Using RPBE in VASP, we obtained the net spin moments per atom of 10 crystals of space group Pm. The table shows them. The structures come from an earlier relaxation with PBEsol. The mean atomic mass is not a calculated result. It follows from the formula.

```json
[
  {"crystal": "Co8Si3Ge", "mean atomic mass (u)": 52.4, "net moment per atom (μB)": 0.188},
  {"crystal": "V5Ni4Pt4Ge3", "mean atomic mass (u)": 93.0, "net moment per atom (μB)": 0.198},
  {"crystal": "MnCo4W3P4", "mean atomic mass (u)": 80.5, "net moment per atom (μB)": 0.295},
  {"crystal": "V2Pd3PtGe2", "mean atomic mass (u)": 95.2, "net moment per atom (μB)": 0.310},
  {"crystal": "CoRu", "mean atomic mass (u)": 80.0, "net moment per atom (μB)": 0.461},
  {"crystal": "Co10NiPd5", "mean atomic mass (u)": 73.8, "net moment per atom (μB)": 1.267},
  {"crystal": "Co10NiPt5", "mean atomic mass (u)": 101.5, "net moment per atom (μB)": 1.279},
  {"crystal": "Fe7Ni3Rh4", "mean atomic mass (u)": 69.9, "net moment per atom (μB)": 1.507},
  {"crystal": "Fe7Ni3Pt4", "mean atomic mass (u)": 96.2, "net moment per atom (μB)": 1.617},
  {"crystal": "Fe7Co4Ni3", "mean atomic mass (u)": 57.3, "net moment per atom (μB)": 1.856}
]
```

In this table, mean atomic mass and net spin moment per atom show no clear relation. The 3 crystals that contain iron have a mean net spin moment per atom of 1.660 μB. The others have a mean of 0.571 μB. For net spin moment per atom, Fe7Co4Ni3 stands at the top with 1.856 μB. Co8Si3Ge stands at the bottom with 0.188 μB. The mean atomic mass of V2Pd3PtGe2 (95.2 u) is close to that of Fe7Ni3Pt4 (96.2 u). The net spin moment per atom, however, is 0.310 μB for V2Pd3PtGe2 and 1.617 μB for Fe7Ni3Pt4.